### Crystals that contain beryllium: band gap and effective hole mass

Calculated band gap and effective hole mass for 11 crystals that contain beryllium are given in the table. The calculations used GLLB-SC as implemented in GPAW. The crystal structures had been relaxed with PBEsol before these calculations.

<table>
<tr><th>crystal</th><th>structure</th><th>band gap (eV)</th><th>hole mass (mₑ)</th></tr>
<tr><td>BeCdSeS</td><td>R3m</td><td>3.39</td><td>0.45</td></tr>
<tr><td>BeSe</td><td>zinc blende</td><td>4.18</td><td>0.38</td></tr>
<tr><td>ZnBeCd4Te4Se2</td><td>P3m1</td><td>1.04</td><td>0.28</td></tr>
<tr><td>Be4TeSe3</td><td>P-43m</td><td>3.33</td><td>0.35</td></tr>
<tr><td>RbBe2BO3F2</td><td>R32</td><td>10.95</td><td>2.09</td></tr>
<tr><td>Be2Cd4Te5Se</td><td>Pmm2</td><td>1.86</td><td>0.27</td></tr>
<tr><td>Zn2Be2Te2SeS</td><td>P3m1</td><td>2.15</td><td>0.33</td></tr>
<tr><td>BeSiAs2</td><td>I-42d</td><td>1.72</td><td>0.24</td></tr>
<tr><td>BeS</td><td>wurtzite</td><td>5.60</td><td>0.62</td></tr>
<tr><td>ZnBeTe2</td><td>P3m1</td><td>2.68</td><td>0.33</td></tr>
<tr><td>Be5CdSe6</td><td>P3m1</td><td>2.61</td><td>0.59</td></tr>
</table>

At the upper end of the effective hole mass values is RbBe2BO3F2 with 2.09 mₑ. At the lower end is BeSiAs2 with 0.24 mₑ. As a rule, though not without exceptions, a larger band gap goes together with a larger effective hole mass in this table. This does not hold for BeSe and Be5CdSe6. Although the band gap of BeSe is larger (4.18 eV compared with 2.61 eV), its effective hole mass is smaller (0.38 mₑ compared with 0.59 mₑ).